### Longitudinal speed of sound and shear modulus for a set of crystals of space group P2/m

Values of longitudinal speed of sound and shear modulus for 16 crystals of space group P2/m are given below. They were calculated with SevenNet at the SevenNet-l3i5 level. The mean atomic mass is not a calculated result. It follows from the formula.

```
crystal     longitudinal speed of sound (km/s)  shear modulus (GPa)  mean atomic mass (u)
FeCo2Ni                                    5.4                   68                 58.10
FeCo2Pt                                    5.1                   78                 92.20
Sc2AlIn3N6                                 6.9                   90                 45.45
MgSnPb4S6                                  3.7                   25                 97.01
FeNiPt2                                    4.7                   69                126.17
Al7Co5Pt2                                  5.7                   55                 62.41
LiScTaS4                                   4.0                   22                 51.58
MnCoB8                                     8.8                  114                 20.04
FeCo2Pd                                    5.6                   72                 70.03
MgZnSi2O6                                  7.3                   45                 24.18
Fe2NiIr                                    5.6                   82                 90.65
Na3Co3GeO8                                 6.0                   44                 29.76
Al2RhRu                                    6.2                   74                 64.49
Ni3AuSn4                                   3.8                   26                105.99
Ti6TaWC8                                   8.0                  161                 46.75
ZrHfCN                                     6.4                  133                 73.93
```

In most cases, the crystal with the higher longitudinal speed of sound also has the higher shear modulus. MgZnSi2O6 and Fe2NiIr go against this tendency. MgZnSi2O6 has the higher longitudinal speed of sound of the two (7.3 km/s against 5.6 km/s). Yet its shear modulus is lower: 45 GPa against 82 GPa. The shear modulus grows at each step down the group in the series FeCo2Ni 68 GPa, FeCo2Pd 72 GPa, FeCo2Pt 78 GPa. Of all crystals listed, Ti6TaWC8 has the highest shear modulus (161 GPa) and LiScTaS4 the lowest (22 GPa).